## Minimum direct gap, effective electron mass and effective hole mass calculated for crystals that contain tin

This table reports the minimum direct gap, effective electron mass and effective hole mass of 16 crystals that contain tin, calculated with rev-vdW-DF2 using Quantum ESPRESSO.

```
crystal    structure  minimum direct gap (eV)  electron mass (mₑ)  hole mass (mₑ)
Sn2SeS3         P3m1                    0.967                0.34           0.555
Sn2SeS        Pmc2_1                    0.845                0.19           0.454
SiSnTe2F2     Pmn2_1                    0.639                0.43           0.663
PtSnS4          P3m1                    1.397                0.54           1.071
SnPb3Br8       P-6m2                    2.571                0.91           1.747
Ca3SnCl8        P3m1                    2.882                0.61           4.152
PtSn2SeS5       P3m1                    1.177                0.38           1.566
Sn2SbS2I3     Cmc2_1                    0.679                0.26           0.919
ZrSnF6          P2/c                    4.102                1.40           1.324
GeSnS2          Pma2                    0.721                0.32           0.235
CdSn3O4         P4mm                    1.249                0.96           0.919
SnPbCl4         R-3m                    2.654                0.67           2.401
MgSn7O8          R3m                    1.064                0.82           2.000
MgSnS2          P4mm                    1.179                0.35           0.732
SrSnI2Br2        R3m                    2.192                0.41           2.148
ZnSn3O4         P4mm                    1.695                0.57           0.911
```

Crystals with a larger minimum direct gap tend to have a larger effective hole mass as well. An exception is ZnSn3O4: its minimum direct gap (1.695 eV) is larger than that of MgSn7O8 (1.064 eV), yet its effective hole mass, 0.911 mₑ, is smaller than that of MgSn7O8 (2.000 mₑ). Likewise, ZrSnF6 shows the larger minimum direct gap when compared with SrSnI2Br2 (4.102 eV and 2.192 eV, respectively), but its effective hole mass is smaller (1.324 mₑ against 2.148 mₑ). Splitting the table into the 7 crystals that contain sulfur and the rest gives mean values of minimum direct gap of 0.995 eV and 2.116 eV, respectively. The smallest minimum direct gap is found for SiSnTe2F2 (0.639 eV), the largest minimum direct gap for ZrSnF6 (4.102 eV).